## The maximum shift of a host atom and outward shift of the neighbours of point defects in crystals that contain antimony

For this comparison I took 9 point defects in crystals that contain antimony and calculated their maximum shift of a host atom and outward shift of the neighbours with rev-vdW-DF2, using VASP 6.6.1.

```
crystal      crystal structure                                                defect  max. shift of a host atom (Å)  mean outward shift of neighbours (Å)
YGe2SbTe5                 P3m1                   Te-on-Sb antisite, cell of 36 atoms                           0.22                                  0.10
GeBi2Sb2Te7               P3m1     Bi-on-Sb antisite (site 1 of 2), cell of 36 atoms                           0.07                                  0.05
GeSb2S4                    R3m                   Sb-on-Ge antisite, cell of 28 atoms                           0.07                                  0.04
ScGeSbSe4                  R3m           Se vacancy (next to 3 Sc), cell of 27 atoms                           0.28                                  0.04
GeBiSbS4                   R3m                   Sb-on-Ge antisite, cell of 28 atoms                           0.08                                  0.04
Sb2Te2Se                   P-1  Sb vacancy (next to 2 Se and 4 Te), cell of 29 atoms                           0.24                                  0.00
GeBiSbTe4                  R3m                   Sb-on-Bi antisite, cell of 28 atoms                           0.10                                 -0.04
GeSb2Te2Se2                R3m  Se vacancy (next to 3 Ge and 3 Sb), cell of 27 atoms                           0.15                                 -0.09
GeSb4Te7                 P-3m1     Ge-on-Te antisite (site 4 of 4), cell of 36 atoms                           0.20                                 -0.20
```

The largest outward shift of the neighbours in the table belongs to the Te-on-Sb antisite in YGe2SbTe5, at 0.10 Å, and the smallest to the Ge-on-Te antisite in GeSb4Te7, at -0.20 Å. In this table I find no clear connection between the maximum shift of a host atom and the outward shift of the neighbours.